Below are 8 crystals of space group P-3m1 that contain carbon. Their elastic constant C11 and elastic constant C12 were calculated with PET-MAD-S 1.6. The program was UPET 0.3.1. Note the difference between the columns. The mean atomic mass follows from the formula, not from the calculations.

| crystal | mean atomic mass (u) | C11 (GPa) | C12 (GPa) |
|---|---|---|---|
| Ta5VC6 | 85.6 | 445 | 131.6 |
| ZrW2C3 | 82.5 | 473 | 191.8 |
| Hf2TiC3 | 73.5 | 459 | 107.3 |
| Ti3Ta3Al2C4 | 65.7 | 315 | 78.0 |
| Zr3C2 | 59.5 | 288 | 73.0 |
| Nb3CN2 | 53.1 | 355 | 161.4 |
| Zr3CN2 | 52.3 | 408 | 111.6 |
| Ti3Al2Mo3C4 | 44.5 | 281 | 82.0 |

ZrW2C3 has the highest elastic constant C12, with 191.8 GPa. Zr3C2 has the lowest, with 73.0 GPa. Crystals with a higher elastic constant C12 mostly have a higher elastic constant C11 as well.

The tendency does not hold for Nb3CN2 and Hf2TiC3. The elastic constant C12 of Nb3CN2 is 161.4 GPa, that of Hf2TiC3 is 107.3 GPa. The elastic constant C11 of Nb3CN2 is 355 GPa, that of Hf2TiC3 is 459 GPa, so it is lower for Nb3CN2. Group the crystals by whether they contain titanium. There are 3 that do, with a mean elastic constant C12 of 89.1 GPa. The others have a mean elastic constant C12 of 133.9 GPa.